Calculated mean nearest-neighbour distance and density for crystals of space group Pmc2_1

The numbers below are calculated, not measured: mean nearest-neighbour distance and density for 10 crystals of space group Pmc2_1, obtained with PBE in VASP. Keep in mind that the mean atomic mass comes from the formula, not from the calculations.

```
crystal    mean nearest-neighbour distance (Å)  density (g/cm³)  mean atomic mass (u)
Pt2MoSi3                                 2.452            10.55                 95.06
HfVCo2Si2                                2.383             8.42                 67.24
BiSbTe3                                  2.955             6.42                142.71
BiSbSe3                                  2.734             6.25                113.53
Ga3InN4                                  1.991             6.19                 47.50
BiSbS3                                   2.591             5.35                 85.38
Ti3NiSi4                                 2.441             4.55                 39.33
Al2AsP                                   2.408             3.00                 39.96
TiSiO4                                   1.689             1.99                 23.32
NaBS2                                    2.054             1.83                 24.48
```

On the whole, mean atomic mass and mean nearest-neighbour distance rise together here. Where the mean atomic mass is higher, the mean nearest-neighbour distance is usually larger as well. HfVCo2Si2 and Ti3NiSi4 go against the trend. The mean atomic mass is higher for HfVCo2Si2 (67.24 u versus 39.33 u), but the mean nearest-neighbour distance of HfVCo2Si2 (2.383 Å) is smaller than that of Ti3NiSi4 (2.441 Å). The mean nearest-neighbour distance ranges from 1.689 Å for TiSiO4 up to 2.955 Å for BiSbTe3. A clean example is BiSbS3 2.591 Å, BiSbSe3 2.734 Å, BiSbTe3 2.955 Å: one element runs down its group and the mean nearest-neighbour distance increases steadily.